### Transverse speed of sound, Poisson's ratio and elastic constant C11: crystals of space group I4_1md

We calculated the transverse speed of sound, Poisson's ratio and elastic constant C11 of 14 crystals of space group I4_1md with PET-OMat-S, using UPET. The table collects the results.

```
crystal  transverse speed of sound (km/s)  Poisson's ratio  C11 (GPa)
NbN                                   5.0           0.2323        635
NbP                                   4.1           0.2521        312
MoP                                   3.9           0.2728        370
HfVO4                                 3.7           0.2980        433
TaNbO4                                3.7           0.3084        555
B2TeS2                                3.7           0.1998        161
WMoC                                  3.5           0.2530        602
MoSnO4                                3.4           0.3305        387
NbAs                                  3.3           0.2723        258
TiMoN                                 3.3           0.3357        387
TaP                                   3.3           0.2617        345
TiMoC                                 2.8           0.3771        408
TiWN                                  2.7           0.3420        417
YRhAs                                 1.9           0.3893        124
```

The Poisson's ratio ranges from 0.1998 for B2TeS2 up to 0.3893 for YRhAs. Crystals with a higher Poisson's ratio mostly have a lower transverse speed of sound. Compare TaNbO4 and TaP. The Poisson's ratio of TaNbO4 is higher, 0.3084 against 0.2617, but its transverse speed of sound is higher: 3.7 km/s against 3.3 km/s. Of the crystals here, 3 contain titanium. The Poisson's ratio averages 0.3516 among them and 0.2791 among the rest. Down one group of the periodic table: NbN 0.2323, NbP 0.2521, NbAs 0.2723. The Poisson's ratio goes up at each step.